## Results for platinum-doped crystals that contain iridium: density of states near the Fermi level and change in volume per atom

For 14 platinum-doped crystals that contain iridium, the density of states near the Fermi level and change in volume per atom were calculated with r2SCAN using the unnamed plane-wave code. The results are collected in the following table.

| crystal | crystal structure | defect | DOS within 0.4 eV of the Fermi level (states/eV per atom) | change in volume (%) |
|---|---|---|---|---|
| Ti3Ir | Pm-3n | Pt-doped, cell of 32 atoms | 1.199 | 0.209 |
| VIr | P4/mmm | Pt-doped, cell of 32 atoms | 0.978 | 0.193 |
| V3Ir | Pm-3n | Pt-doped, cell of 32 atoms | 0.768 | 0.229 |
| Nb3Ir | Pm-3n | Pt-doped, cell of 32 atoms | 0.733 | 0.164 |
| Ir3Mo | P6_3/mmc | Pt-doped, cell of 24 atoms | 0.641 | 0.302 |
| VIr3 | Cu3Au type | Pt-doped, cell of 32 atoms | 0.604 | 0.207 |
| Ir3W | P6_3/mmc | Pt-doped, cell of 24 atoms | 0.572 | 0.304 |
| IrO2 | rutile | Pt-doped, cell of 24 atoms | 0.451 | 0.343 |
| IrSn2 | fluorite | Pt-doped, cell of 24 atoms | 0.389 | 0.600 |
| Al4CuIr | R-3m | Pt-doped, cell of 24 atoms | 0.351 | 0.305 |
| Ir5Sn7 | I4mm | Pt-doped, cell of 36 atoms | 0.321 | 0.409 |
| LaIrSi3 | I4mm | Pt-doped, cell of 25 atoms | 0.302 | 0.247 |
| CoPdIr2Si8 | Cmmm | Pt-doped, cell of 24 atoms | 0.219 | 0.427 |
| IrGe4 | P3_121 | Pt-doped, cell of 30 atoms | 0.197 | 0.374 |

Of all crystals listed, Pt-doped IrSn2 shows the largest change in volume per atom (0.600 %). At the other end of the range stands Pt-doped Nb3Ir, with 0.164 %. In general, the change in volume per atom is smaller where the density of states near the Fermi level is higher. A counterexample is provided by Pt-doped IrO2 and Pt-doped LaIrSi3. The former has the higher density of states near the Fermi level, 0.451 states/eV per atom as opposed to 0.302 states/eV per atom, but the larger change in volume per atom, 0.343 % as opposed to 0.247 %.